Crystals of two elements: refractive index at 193 nm, median optical transition energy and extinction coefficient at 193 nm

We calculated the refractive index at 193 nm, median optical transition energy and extinction coefficient at 193 nm for 9 crystals of two elements with mBJ in VASP, and the results are listed below. The crystal structures themselves come from an earlier relaxation with HSE06, a separate method. The mean atomic mass only depends on which atoms are in the formula, so it is not part of the calculated results.

| crystal | structure | refractive index at 193 nm | median optical transition energy (eV) | mean atomic mass (u) | extinction coefficient at 193 nm |
|---|---|---|---|---|---|
| Ta2O5 | C2/m | 2.03 | 9.45 | 63.13 | 0.5 |
| MgSe | zinc blende | 2.91 | 7.35 | 51.64 | 1.9 |
| BAs | zinc blende | 2.52 | 6.12 | 42.87 | 3.8 |
| FeSi | P2_13 | 2.80 | 2.12 | 41.97 | 2.3 |
| BP | zinc blende | 5.33 | 6.81 | 20.89 | 2.7 |
| BeS | P4_2/mnm | 3.32 | 8.52 | 20.54 | 0.2 |
| SiC | P3m1 | 3.81 | 8.43 | 20.05 | 0.7 |
| SiC | zinc blende | 3.81 | 8.33 | 20.05 | 0.6 |
| BeO | P4_2/mnm | 1.66 | 16.87 | 12.51 | 0.0 |

Of all the crystals in the table, BAs has the highest extinction coefficient at 193 nm, 3.8, and BeO has the lowest, 0.0. As a general tendency, the median optical transition energy is lower where the extinction coefficient at 193 nm is higher. Here is one case that does not fit: the extinction coefficient at 193 nm is 0.5 for Ta2O5 and 0.2 for BeS, while the median optical transition energy is 9.45 eV for Ta2O5 and 8.52 eV for BeS, so Ta2O5 has the higher median optical transition energy of the two.